### Band gaps in crystals that contain gallium

For 11 crystals that contain gallium, band gaps were calculated with r2SCAN+rVV10, using VASP. The table gives the results. The crystal structures were relaxed beforehand with PBEsol. Mean atomic mass is a property of the formula, not a result of these runs.

| crystal | band gap (eV) | mean atomic mass (u) |
|---|---|---|
| GaPt3 (Cu3Au type) | 0.0 | 164 |
| GaCuPt (half-Heusler) | 0.0 | 109 |
| GaIn3Se4 (I422) | 0.0 | 91 |
| Ga2In4Sb3P3 (P3m1) | 0.0 | 88 |
| GaInAs2 (P-4m2) | 0.3 | 84 |
| Al2GaSb3 (Imm2) | 1.2 | 81 |
| Al4GaSb5 (Imm2) | 1.2 | 79 |
| AlGa2InAs4 (P-42m) | 0.9 | 73 |
| Sc2GaInN4 (P3m1) | 1.9 | 41 |
| Ga3AlN4 (P3m1) | 2.8 | 37 |
| Sc2AlGa3N6 (P31m) | 2.9 | 34 |

Split the table into the 3 crystals that contain nitrogen and the rest. The mean band gap is 2.5 eV in the first group and 0.5 eV in the second. Mostly, the mean atomic mass is lower in crystals whose band gap is larger. Against the trend, Al2GaSb3 has a larger band gap than AlGa2InAs4, 1.2 eV against 0.9 eV, and a mean atomic mass that is higher, 81 u against 73 u.